This table gives calculated density and volume per atom for 13 crystals of two elements. The method is PBE, and the calculations were done in the unnamed code. No calculation lies behind the mean atomic mass. It follows directly from the formula.

<table>
<tr><th>crystal</th><th>structure</th><th>density (g/cm³)</th><th>volume per atom (Å³)</th><th>mean atomic mass (u)</th></tr>
<tr><td>Li2H</td><td>P-3m1</td><td>0.71</td><td>11.59</td><td>5</td></tr>
<tr><td>AlCu2</td><td>P6/mmm</td><td>6.56</td><td>13.00</td><td>51</td></tr>
<tr><td>ZrSi7</td><td>Fm-3m</td><td>3.90</td><td>15.33</td><td>36</td></tr>
<tr><td>V3Al13</td><td>R32</td><td>3.37</td><td>15.53</td><td>31</td></tr>
<tr><td>Be2Tl</td><td>I4/mmm</td><td>7.63</td><td>16.14</td><td>74</td></tr>
<tr><td>ZrP3</td><td>Cu3Au type</td><td>4.73</td><td>16.16</td><td>46</td></tr>
<tr><td>Ti3W</td><td>P6_3/mmc</td><td>8.06</td><td>16.87</td><td>82</td></tr>
<tr><td>Pd4Pt</td><td>P-3m1</td><td>11.87</td><td>17.36</td><td>124</td></tr>
<tr><td>Rh3Mo4</td><td>Pm-3m</td><td>9.03</td><td>18.20</td><td>99</td></tr>
<tr><td>Ta3Si</td><td>R-3</td><td>12.71</td><td>18.65</td><td>143</td></tr>
<tr><td>Bi2C</td><td>P6_3/mmc</td><td>10.38</td><td>22.92</td><td>143</td></tr>
<tr><td>LiSn2</td><td>cubic Laves</td><td>4.77</td><td>28.36</td><td>81</td></tr>
<tr><td>CdBi2</td><td>P6_3/mmc</td><td>9.99</td><td>29.37</td><td>177</td></tr>
</table>

Where the mean atomic mass is higher, the volume per atom is mostly larger too. Pd4Pt and LiSn2 go against this. Although Pd4Pt has the higher mean atomic mass of the two (124 u and 81 u), its volume per atom of 17.36 Å³ is smaller than the 28.36 Å³ of LiSn2. CdBi2 has the largest volume per atom in the table, 29.37 Å³. The smallest volume per atom belongs to Li2H, at 11.59 Å³.